Lattice parameter c and lattice parameter b across crystals of space group Ibam that contain carbon

Each row is one of 7 crystals of space group Ibam that contain carbon, with its lattice parameter c and lattice parameter b as calculated with PBE+U in VASP 6.6.1.

\begin{tabular}{lrr}
\hline
crystal & c (Å) & b (Å) \\
\hline
Gd2FeC4 & 5.096 & 9.86 \\
Gd2CoC4 & 5.117 & 9.86 \\
Gd2VC4 & 5.174 & 9.63 \\
Eu2FeC4 & 5.195 & 10.72 \\
Eu2CoC4 & 5.232 & 10.89 \\
Gd2OsC4 & 5.363 & 9.55 \\
Eu2CrC4 & 5.432 & 10.33 \\
\hline
\end{tabular}

If we look down the lattice parameter c column, Eu2CrC4 has the largest lattice parameter c, 5.432 Å, while Gd2FeC4 has the smallest lattice parameter c, 5.096 Å. Knowing the lattice parameter b of one of these crystals wouldn't let us guess its lattice parameter c with any confidence.